Distance to the site's neighbours and change in volume per atom for a set of point defects in crystals that contain hafnium

This entry covers 7 point defects in crystals that contain hafnium. Their distance to the site's neighbours and change in volume per atom were calculated with r2SCAN, using the unnamed plane-wave code.

| crystal | crystal structure | defect | mean distance to neighbours (Å) | change in volume (%) |
|---|---|---|---|---|
| Hf3TaNb2N6 | P3m1 | 16.7% S | 2.5869 | 7.535 |
| Ba2ZrHfO6 | P4/mmm | Nb-doped, cell of 40 atoms | 2.0503 | −0.634 |
| HfN | rock salt | Cu-doped, cell of 54 atoms | 2.3485 | −0.093 |
| HfTa3C4 | Pm-3m | O-doped, cell of 32 atoms | 2.3678 | 0.182 |
| SrHfO3 | I4/mcm | 12.5% Ta | 2.0237 | −0.539 |
| ZrHfC | Pmn2_1 | Y-doped, cell of 24 atoms | 2.4241 | 1.766 |
| Hf2TaNbC4 | C2/m | 25% Y | 2.4146 | 2.894 |

Where the distance to the site's neighbours is larger, the change in volume per atom is mostly larger too. Nb-doped Ba2ZrHfO6 and SrHfO3 with 12.5% Ta do not fit the tendency. The distance to the site's neighbours is 2.0503 Å for Nb-doped Ba2ZrHfO6 and 2.0237 Å for SrHfO3 with 12.5% Ta. The change in volume per atom is −0.634 % for Nb-doped Ba2ZrHfO6 and −0.539 % for SrHfO3 with 12.5% Ta, so the change in volume per atom of Nb-doped Ba2ZrHfO6 is smaller.